# Table of computed formation energy and mean nearest-neighbour distance for crystals that contain antimony

This table collects the calculated formation energy and mean nearest-neighbour distance of 14 crystals that contain antimony. CP2K 2026.2 serves for all calculations, which use optB88-vdW.

```
crystal       structure  formation energy (eV/atom)  mean nearest-neighbour distance (Å)
Y4Sb2S3           P-6m2                       −1.73                                 2.82
AlGa4Sb5            R3m                       −0.19                                 2.70
Sc2AlSb3          P-6m2                       −0.56                                 2.94
Bi3SbTe4S2           Cm                       −0.30                                 3.01
Al3In2Sb2As3        R3m                       −0.31                                 2.59
Tl6BiSb5          P-4m2                        0.20                                 2.97
GeBiSbSe4           R3m                       −0.06                                 2.85
Ga5BSb2N4          P3m1                       −0.21                                 2.00
Ge2BiSbS5           R3m                       −0.39                                 2.68
Sb2TeSe2            R3m                       −0.22                                 2.97
AlGa4Sb5           Imm2                       −0.19                                 2.70
BiSbTe2Se           R3m                       −0.24                                 3.08
GeSb2Te4          I-4m2                        0.01                                 3.06
Ge2BiSbSe5          R3m                       −0.28                                 2.81
```

BiSbTe2Se has the largest mean nearest-neighbour distance in the table (3.08 Å), and Ga5BSb2N4 has the smallest mean nearest-neighbour distance (2.00 Å). Across the table, the formation energy gives no clear indication of the mean nearest-neighbour distance.